# Crystals of space group R3m: elastic constant C12 and Young's modulus

For 13 crystals of space group R3m I give here the elastic constant C12 and Young's modulus. The values come from my own calculations with MACE-MPA-0, run in MACE.

```json
[
  {"crystal": "In5Sb3AsP", "C12 (GPa)": 34.0, "Young's modulus (GPa)": 47.93},
  {"crystal": "Li4Au2SiSn", "C12 (GPa)": 39.0, "Young's modulus (GPa)": 80.81},
  {"crystal": "CdZnS2", "C12 (GPa)": 40.2, "Young's modulus (GPa)": 57.19},
  {"crystal": "Mg2Zn3Se5", "C12 (GPa)": 40.7, "Young's modulus (GPa)": 56.68},
  {"crystal": "InAu2Sn2Pb", "C12 (GPa)": 45.3, "Young's modulus (GPa)": 37.45},
  {"crystal": "Si3GeC", "C12 (GPa)": 58.0, "Young's modulus (GPa)": 104.72},
  {"crystal": "Al2Ga2AsP3", "C12 (GPa)": 58.9, "Young's modulus (GPa)": 108.69},
  {"crystal": "Cu5Se2S3", "C12 (GPa)": 61.1, "Young's modulus (GPa)": 52.35},
  {"crystal": "Mg3Cd4O7", "C12 (GPa)": 61.9, "Young's modulus (GPa)": 67.31},
  {"crystal": "TaAlSiC", "C12 (GPa)": 109.2, "Young's modulus (GPa)": 82.32},
  {"crystal": "HfTiWC", "C12 (GPa)": 115.7, "Young's modulus (GPa)": 139.89},
  {"crystal": "HfTi4Cr2N7", "C12 (GPa)": 143.3, "Young's modulus (GPa)": 310.90},
  {"crystal": "TaNbMnCr3", "C12 (GPa)": 175.1, "Young's modulus (GPa)": 176.26}
]
```

The highest Young's modulus in the table belongs to HfTi4Cr2N7 (310.90 GPa), the lowest to InAu2Sn2Pb (37.45 GPa). I see a general tendency for the Young's modulus to be higher in crystals whose elastic constant C12 is higher. Compare Cu5Se2S3 and Li4Au2SiSn. Although the elastic constant C12 of Cu5Se2S3 (61.1 GPa) is higher than that of Li4Au2SiSn (39.0 GPa), the Young's modulus of Cu5Se2S3 (52.35 GPa) is lower than that of Li4Au2SiSn (80.81 GPa).